Calculated with PET-OMAD-S in UPET, the surface energy and mean nearest-neighbour distance of 9 films with (100) faces that contain silicon are collected in the table below.

| crystal | crystal structure | film | surface energy (J/m²) | mean nearest-neighbour distance (Å) |
|---|---|---|---|---|
| WSiGe(100) | C2/m | 12.4 Å | 2.100 | 2.59 |
| TiMoSi2(100) | P2_1/m | 9.7 Å | 1.921 | 2.51 |
| TiPtSi2(100) | Pmn2_1 | 8.0 Å | 1.360 | 2.50 |
| SiO2(100) | P4_12_12 | 12.7 Å | 1.964 | 1.59 |
| Ru2SiGe(100) | P2_1 | 9.5 Å | 2.047 | 2.43 |
| MgSiN2(100) | Pna2_1 | 10.6 Å | 1.965 | 1.78 |
| NiIrSi2(100) | Pmn2_1 | 7.0 Å | 2.167 | 2.29 |
| PdSi(100) | Pnma | 11.2 Å | 1.666 | 2.41 |
| ZrSiS(100) | P4/nmm | 8.9 Å | 1.761 | 2.54 |

The largest mean nearest-neighbour distance in the table belongs to WSiGe(100) (2.59 Å), the smallest to SiO2(100) (1.59 Å). Across this set, the surface energy does not follow the mean nearest-neighbour distance in any clear way.